The values of band gap, elastic constant C44, shear modulus and elastic constant C12 in the table come from r2SCAN+D3(BJ) calculations in the unnamed plane-wave code on 8 crystals that contain sulfur.

```
crystal   structure  band gap (eV)  C44 (GPa)  shear modulus (GPa)  C12 (GPa)
SiS2      CdI2 type           1.73         10                   34       45.7
ScSiS3        P-31m           1.33          7                   21       29.7
HgS          P3_221           1.73         19                   14        9.6
Bi2Sb2S3       R-3m           0.00         23                   21       29.7
MoS2       P6_3/mmc           1.00         17                   41       60.9
CS2          rutile           3.16          3                    2        4.8
InAgS2        I-42d           0.84         19                   14       57.0
WMoSe2S2      P-6m2           0.56         17                   41       50.4
```

Where the elastic constant C12 is higher, the shear modulus is usually higher too. One exception involves InAgS2 and SiS2. The elastic constant C12 of InAgS2 is higher (57.0 GPa against 45.7 GPa), but its shear modulus is lower (14 GPa against 34 GPa).